Scope: 13 films with (001) faces that contain germanium. Quantities: work function, surface energy and density of states near the Fermi level. Method: PBEsol, run in VASP 6.6.1.

```
crystal,crystal structure,film,work function (eV),surface energy (J/m²),DOS within 0.2 eV of the Fermi level (states/eV per atom)
WSiGe(001),Cmcm,9.2 Å,4.486,2.18,0.6
HfCuGe(001),I4/mmm,6.7 Å,3.726,1.91,0.4
Ti2SiGe3(001),P2/c,8.7 Å,4.003,1.80,0.7
TiGe2(001),Fddd,6.6 Å,4.114,1.77,1.0
WGe2(001),I4/mmm,8.2 Å,4.584,1.75,0.7
NiPdSiGe(001),P2_1/m,18.0 Å,4.574,1.46,0.4
ScGe(001),Cmcm,11.2 Å,3.730,1.38,0.5
RhGe(001),P2_13,7.3 Å,4.617,1.35,0.6
CoNiSiGe(001),P2_1,13.6 Å,4.570,1.24,0.5
PtGe2(001),Pnnm,5.8 Å,4.701,1.12,0.5
Pt2SiGe(001),P2_1,16.3 Å,4.781,0.91,0.3
CoPdGe2(001),P2_1,14.6 Å,4.588,0.88,0.6
PtGe4(001),P4/nbm,9.7 Å,4.623,0.63,0.4
```

The surface energy is highest for WSiGe(001), at 2.18 J/m², and lowest for PtGe4(001), at 0.63 J/m². Crystals with a higher surface energy mostly have a smaller work function. One exception is WSiGe(001) against ScGe(001): WSiGe(001) has the higher surface energy (2.18 J/m² against 1.38 J/m²), yet its work function is larger (4.486 eV against 3.730 eV).